The table lists maximum gap near the Fermi level, change in volume per atom and distance to the site's neighbours for 12 point defects in crystals that contain silicon, calculated with r2SCAN in GPAW.

| crystal | crystal structure | defect | max. gap near the Fermi level (eV) | change in volume (%) | mean distance to neighbours (Å) |
|---|---|---|---|---|---|
| Mg2Si | antifluorite | P-doped, cell of 24 atoms | 0.3 | -0.966 | 2.783 |
| Si3GeO8 | Cmmm | Al-doped, cell of 24 atoms | 4.7 | 1.788 | 1.871 |
| Ge2SiN4 | R3m | B-doped, cell of 28 atoms | 2.6 | -1.905 | 1.731 |
| SiC | zinc blende | In-doped, cell of 32 atoms | 1.7 | 3.072 | 2.140 |
| Si2GeN4 | spinel | S-doped, cell of 28 atoms | 1.4 | 5.254 | 2.224 |
| HfSiC2 | R3m | Ta-doped, cell of 28 atoms | 1.4 | -0.980 | 2.044 |
| Si3Ge | Pmma | Ga-doped, cell of 32 atoms | 0.5 | 0.583 | 2.414 |
| Si7Ge | Cm | 7.14% Al | 0.3 | 1.608 | 2.433 |
| Si5Ge | Cm | 16.7% Sb | 0.5 | 1.082 | 2.579 |
| SiGe | wurtzite | 12.5% As | 0.2 | 0.168 | 2.448 |
| Si4GeC5 | Imm2 | 25% B | 1.3 | -6.650 | 1.736 |
| Mg4Si2GeSnN8 | P1 | Sb-doped, cell of 32 atoms | 2.1 | 3.951 | 2.073 |

The maximum gap near the Fermi level ranges from 0.2 eV for SiGe with 12.5% As to 4.7 eV for Al-doped Si3GeO8. The maximum gap near the Fermi level tends to fall as the distance to the site's neighbours rises, with some exceptions. The comparison between In-doped SiC and Si4GeC5 with 25% B breaks the pattern. The distance to the site's neighbours is 2.140 Å for In-doped SiC and 1.736 Å for Si4GeC5 with 25% B, but the maximum gap near the Fermi level of In-doped SiC, 1.7 eV, is larger than the 1.3 eV found for Si4GeC5 with 25% B.